**Table of maximum zone-centre phonon frequency without LO shift, density of states near the Fermi level and heat capacity at 300 K for crystals that contain magnesium**

The following table summarises the maximum zone-centre phonon frequency without LO shift, density of states near the Fermi level and heat capacity at 300 K of 10 crystals that contain magnesium, each calculated with PBEsol as implemented in VASP 6.6.1.

```
crystal      structure  max. phonon at Γ, no LO shift (cm⁻¹)  DOS within 0.2 eV of the Fermi level (states/eV per atom)  isobaric heat capacity at 300 K (J/(K·mol of atoms))
SrMg         CsCl type                                   171                                                      0.874                                                 25.51
MgHg         CsCl type                                   165                                                      0.344                                                 25.51
MgScAu2        Heusler                                   252                                                      0.508                                                 24.78
Ca2MgPd2          Immm                                   290                                                      0.417                                                 24.52
Mg2Pb     antifluorite                                   204                                                      0.095                                                 24.50
MgCuSn    half-Heusler                                   230                                                      0.336                                                 24.40
LiMgCdPd         F-43m                                   352                                                      0.354                                                 23.85
LiMgPtSn         F-43m                                   346                                                      0.268                                                 23.65
BaMg2Si2        I4/mmm                                   364                                                      0.305                                                 23.63
LiMgRhSn         F-43m                                   372                                                      0.411                                                 23.40
```

Averaged over the 3 crystals that contain lithium, the heat capacity at 300 K is 23.63 J/(K·mol of atoms). For the others, the mean is 24.69 J/(K·mol of atoms). In most cases, a higher maximum zone-centre phonon frequency without LO shift goes together with a lower heat capacity at 300 K. A comparison of MgScAu2 with Mg2Pb runs against this tendency: MgScAu2 has a higher maximum zone-centre phonon frequency without LO shift (252 cm⁻¹ against 204 cm⁻¹), and yet its heat capacity at 300 K, 24.78 J/(K·mol of atoms), is higher than the 24.50 J/(K·mol of atoms) of Mg2Pb.